Minimum direct gaps of crystals of space group R-3m

Table of minimum direct gaps for 11 crystals of space group R-3m. The calculations were done in GPAW with r2SCAN. All geometries had been relaxed with PBEsol before this step. The column for mean atomic mass is just taken from the formula, no calculation involved.

| crystal | minimum direct gap (eV) | mean atomic mass (u) |
|---|---|---|
| Pb2TeS | 0.74 | 143.51 |
| SrPbSe2 | 1.86 | 113.19 |
| CaPbSe2 | 1.78 | 101.31 |
| MgPbSe2 | 1.37 | 97.36 |
| MgSnSe2 | 0.79 | 75.24 |
| LaAgO2 | 3.34 | 69.69 |
| MgSnN2 | 2.71 | 42.76 |
| LiYS2 | 3.34 | 39.99 |
| AlCuO2 | 2.89 | 30.63 |
| MgZnO2 | 3.71 | 30.42 |
| ScAlN2 | 3.07 | 24.99 |

On the whole, crystals with a larger minimum direct gap have a lower mean atomic mass, though not every pair follows this. Compare SrPbSe2 with MgSnSe2: minimum direct gap is 1.86 eV and 0.79 eV, mean atomic mass is 113.19 u and 75.24 u. So SrPbSe2 has the larger minimum direct gap but the higher mean atomic mass.